## Comparison of crystals that contain gallium by elastic constant C11, volume per atom and band gap

For 16 crystals that contain gallium, the table gives the elastic constant C11, volume per atom and band gap. These are calculated values, obtained with optB88-vdW in CP2K.

| crystal | C11 (GPa) | volume per atom (Å³) | band gap (eV) |
|---|---|---|---|
| GaAlP2 (P-4m2) | 155.72 | 20.92 | 1.645 |
| GaN (wurtzite) | 316.20 | 11.89 | 1.573 |
| GaN (zinc blende) | 249.40 | 11.91 | 1.406 |
| GaP (zinc blende) | 123.33 | 21.06 | 1.346 |
| Ga2CdS4 (spinel) | 82.92 | 20.98 | 1.002 |
| AlGa2As2P (I-4m2) | 132.00 | 22.87 | 0.932 |
| GaAlAs2 (P-4m2) | 125.01 | 23.83 | 0.763 |
| GaAgO2 (R-3m) | 226.52 | 12.57 | 0.530 |
| GaAlSb2 (P-4m2) | 90.15 | 30.31 | 0.298 |
| GaInSe2 (P-6m2) | 70.85 | 28.29 | 0.240 |
| AlGaBi2 (I-42d) | 54.70 | 33.69 | 0.000 |
| AlGaInAs3 (P3m1) | 103.59 | 25.81 | 0.000 |
| AlGaBi2 (P3m1) | 66.87 | 33.71 | 0.000 |
| AlGaInSb3 (P3m1) | 75.92 | 32.61 | 0.000 |
| AlGaSbAs (P3m1) | 103.60 | 26.90 | 0.000 |
| GaAs (zinc blende) | 93.65 | 24.11 | 0.000 |

Crystals with a larger volume per atom tend to have a lower elastic constant C11, though the trend has exceptions. The trend does not hold for AlGaSbAs compared with Ga2CdS4. Although AlGaSbAs has the larger volume per atom, 26.90 Å³ against 20.98 Å³, its elastic constant C11 of 103.60 GPa is higher than the 82.92 GPa of Ga2CdS4. Averaged over the 9 crystals that contain aluminium, the elastic constant C11 is 100.84 GPa, compared with 166.12 GPa for the rest.